Listed are 9 crystals of space group R-3 that contain selenium together with their mean nearest-neighbour distance and density of states near the Fermi level. The numbers come from calculations with rev-vdW-DF2, run in VASP 6.6.1. The mean atomic mass is not a calculated result. It follows directly from the chemical formula.

| crystal | mean atomic mass (u) | mean nearest-neighbour distance (Å) | DOS within 0.2 eV of the Fermi level (states/eV per atom) |
|---|---|---|---|
| TiNb2Se6 | 78.61 | 2.574 | 0.6 |
| AlPSe3 | 58.97 | 2.420 | 0.6 |
| TiW2Se6 | 98.82 | 2.543 | 0.4 |
| GaPSe3 | 67.52 | 2.342 | 0.4 |
| TiSn2Se6 | 84.35 | 2.628 | 0.5 |
| MnPSe3 | 64.56 | 2.326 | 0.4 |
| CoPSe3 | 65.36 | 2.359 | 0.2 |
| MoSn2Se6 | 89.69 | 2.599 | 0.5 |
| NiPSe3 | 65.32 | 2.295 | 0.7 |

Of all entries, TiSn2Se6 has the largest mean nearest-neighbour distance (2.628 Å) and NiPSe3 has the smallest mean nearest-neighbour distance (2.295 Å). Crystals with a higher mean atomic mass tend to have a larger mean nearest-neighbour distance as well, though the trend has exceptions. TiW2Se6 runs against this trend. Its mean atomic mass is higher than that of TiSn2Se6 (98.82 u against 84.35 u), yet its mean nearest-neighbour distance is smaller (2.543 Å against 2.628 Å).